## Calculated substitution energy and distance to the site's neighbours for tin-doped crystals

Calculated data: substitution energy and distance to the site's neighbours of 13 tin-doped crystals. Method: PET-OMAD-S. Program: UPET.

```
crystal	crystal structure	defect	substitution energy (eV)	mean distance to neighbours (Å)
Nb2AlC	P6_3/mmc	Sn-doped, cell of 32 atoms	0.2	3.00
Al5GaAs6	Pmm2	Sn-doped, cell of 24 atoms	1.8	2.59
MgZrSb2	R-3m	Sn-doped, cell of 28 atoms	0.9	2.94
GaIn4As5	R3m	Sn-doped, cell of 30 atoms	0.4	2.63
Cu3BiSe4	I-42m	Sn-doped, cell of 32 atoms	-0.7	2.61
Pt	fcc	Sn-doped, cell of 27 atoms	-1.4	2.78
MgAl3	Cmmm	Sn-doped, cell of 32 atoms	0.5	2.96
Ti3CN2	P-3m1	Sn-doped, cell of 24 atoms	6.5	2.19
Ti2O3	R-3c	Sn-doped, cell of 40 atoms	5.1	2.30
ZrTi2N3	I4/mmm	Sn-doped, cell of 30 atoms	6.0	2.21
Al2SbAs	R3m	Sn-doped, cell of 28 atoms	1.1	2.60
RuAs2	Pnnm	Sn-doped, cell of 24 atoms	0.8	2.60
Ga	Cmce	Sn-doped, cell of 32 atoms	0.2	2.83
```

A higher substitution energy mostly goes with a smaller distance to the site's neighbours in this table. Compare Sn-doped MgZrSb2 with Sn-doped Cu3BiSe4. Sn-doped MgZrSb2 has the higher substitution energy (0.9 eV against −0.7 eV), but its distance to the site's neighbours is larger (2.94 Å against 2.61 Å). The largest distance to the site's neighbours is that of Sn-doped Nb2AlC, at 3.00 Å. The smallest distance to the site's neighbours is that of Sn-doped Ti3CN2, at 2.19 Å. Defects: neutral. Reference for exchanged atoms: the pure elements.